# Worked example with crystals of the Cu3Au type and their lattice parameter a and minimum optical phonon frequency

For this exercise we took 18 crystals of the Cu3Au type and calculated their lattice parameter a and minimum optical phonon frequency with PBE, using Quantum ESPRESSO. The results are in the table.

```
crystal  a (Å)  min. optical phonon at Γ (cm⁻¹)
FeNi3    3.546                              200
TaCo3    3.632                              168
Zn3Mo    3.858                              160
Ni3Ge    3.577                              159
NiW3     3.901                              146
NbRh3    3.893                              142
VPd3     3.899                              133
FePd3    3.891                              126
Mg3In    4.501                              123
AuPd3    3.997                              119
NbMo3    4.056                              110
Ag3Pt    4.090                              107
FePt3    3.912                              102
TiPt3    3.947                               99
InAg3    4.237                               86
LaIn3    4.797                               72
NaPb3    4.945                               46
La3In    5.081                               42
```

The minimum optical phonon frequency was highest for FeNi3 at 200 cm⁻¹ and lowest for La3In at 42 cm⁻¹. As a rule, a larger lattice parameter a went along with a lower minimum optical phonon frequency in this table. The rule was a tendency, and it had exceptions. The trend breaks for Mg3In and TiPt3. Although the lattice parameter a of Mg3In is larger (4.501 Å, compared with 3.947 Å for TiPt3), the minimum optical phonon frequency of Mg3In is higher (123 cm⁻¹, compared with 99 cm⁻¹). Likewise, NiW3 had a larger lattice parameter a than FePd3 (3.901 Å versus 3.891 Å). Its minimum optical phonon frequency, however, was higher: we obtained 146 cm⁻¹ for NiW3 and 126 cm⁻¹ for FePd3. For the series FeNi3 200 cm⁻¹, FePd3 126 cm⁻¹, FePt3 102 cm⁻¹, we replaced one element by the next one down its group. The minimum optical phonon frequency went down at every step. The 3 crystals that contain nickel had a mean minimum optical phonon frequency of 168 cm⁻¹. For the other crystals the mean was 109 cm⁻¹.